### Calculated maximum atomic spin moment and density of states near the Fermi level of crystals that contain manganese

Listed below are 7 crystals that contain manganese with their maximum atomic spin moment and density of states near the Fermi level, as computed with PBE in CP2K. Unlike the other columns, the mean atomic mass is obtained directly from the formula and not from the calculations.

| crystal | structure | mean atomic mass (u) | max. spin moment of an atom (μB) | DOS within 0.2 eV of the Fermi level (states/eV per atom) |
|---|---|---|---|---|
| VMnP2 | P-3m1 | 41.96 | 2.15 | 0.7 |
| SrMnSO | Pmmm | 47.65 | 4.01 | 0.3 |
| Mn3Ni | Cu3Au type | 55.88 | 0.56 | 1.1 |
| MnAu4O4 | I-42m | 100.76 | 0.75 | 0.4 |
| MnAlGa2 | Heusler | 55.34 | 4.01 | 0.5 |
| Mn2Sn | P6_3/mmc | 76.20 | 3.52 | 0.6 |
| MnIr3N | Pm-3m | 129.12 | 4.55 | 0.8 |

The maximum atomic spin moment is largest for MnIr3N, at 4.55 μB, and smallest for Mn3Ni, at 0.56 μB. In this table the maximum atomic spin moment and the density of states near the Fermi level show no clear relation.